The maximum atomic spin moments of crystals that contain carbon

The table lists the maximum atomic spin moments of 13 crystals that contain carbon, calculated with PBE in VASP 6.6.1. No calculation is needed for the mean atomic mass, which follows from the formula.

| crystal | structure | mean atomic mass (u) | max. spin moment of an atom (μB) |
|---|---|---|---|
| Cr3Mo3CN5 | P3m1 | 43.82 | 2.62 |
| Fe3Os2C | P4_12_12 | 93.33 | 1.86 |
| V3FeCo2C | Fd-3m | 48.36 | 1.53 |
| Cr3Ga2C | P4_132 | 51.24 | 1.16 |
| V2CO | P4/mmm | 32.47 | 1.04 |
| NaCo3C | Amm2 | 42.36 | 0.71 |
| Ta5Fe2Co3C5 | Pmmn | 83.55 | 0.64 |
| Nb7Co6B2C6 | P6/m | 52.27 | 0.34 |
| Ti2Ta2Ni2C | I-4m2 | 83.86 | 0.00 |
| Nb3Ni3C | Fd-3m | 66.69 | 0.00 |
| Sc2Co2Os3C4 | Pbam | 75.14 | 0.00 |
| Cr3NiB2C | Cmcm | 35.47 | 0.00 |
| V2Al3C4 | P6_3/mmc | 25.65 | 0.00 |

In this table, the maximum atomic spin moment and the mean atomic mass show no clear connection. Averaged over the 3 crystals that contain nickel, the maximum atomic spin moment is 0.00 μB, against 0.99 μB for the rest.

These calculations say nothing about whether all the crystals can be made. Some of them exist only on paper.